# Table of mean nearest-neighbour distance, transverse speed of sound and elastic constant C44 for crystals that contain strontium

I ran PET-MAD-S 1.6+D3(BJ) calculations in UPET 0.3.1 for 12 crystals that contain strontium, and the table gives their mean nearest-neighbour distance, transverse speed of sound and elastic constant C44.

| crystal | mean nearest-neighbour distance (Å) | transverse speed of sound (km/s) | C44 (GPa) |
|---|---|---|---|
| SrTe (rock salt) | 3.3236 | 2.18 | 16 |
| SrSiAs2 (I-42d) | 2.5338 | 2.19 | 23 |
| SrSe (rock salt) | 3.1163 | 2.63 | 24 |
| BaSrCa2N2Cl2 (R3m) | 2.6400 | 3.06 | 37 |
| SrS (rock salt) | 3.0077 | 3.15 | 28 |
| SrCa2SbN (P4/mmm) | 2.6537 | 3.39 | 40 |
| SrO (rock salt) | 2.5719 | 3.48 | 56 |
| SrCa2AsN (P4/mmm) | 2.5947 | 3.61 | 38 |
| SrHfO3 (cubic perovskite) | 2.2225 | 3.79 | 86 |
| SrZrO3 (cubic perovskite) | 2.2371 | 4.24 | 76 |
| SrTiO3 (cubic perovskite) | 2.1077 | 4.79 | 116 |
| SrV2O6 (Fm-3m) | 1.9482 | 5.41 | 118 |

The largest mean nearest-neighbour distance in the table belongs to SrTe (3.3236 Å), the smallest to SrV2O6 (1.9482 Å). The elastic constant C44 and the mean nearest-neighbour distance tend to move in opposite directions in this set. SrCa2SbN does not follow this: its elastic constant C44 is higher than that of SrSiAs2 (40 GPa against 23 GPa), yet its mean nearest-neighbour distance is larger (2.6537 Å against 2.5338 Å). Along SrTiO3 2.1077 Å, SrZrO3 2.2371 Å, SrHfO3 2.2225 Å, where one element moves down its group, the mean nearest-neighbour distance follows no steady trend.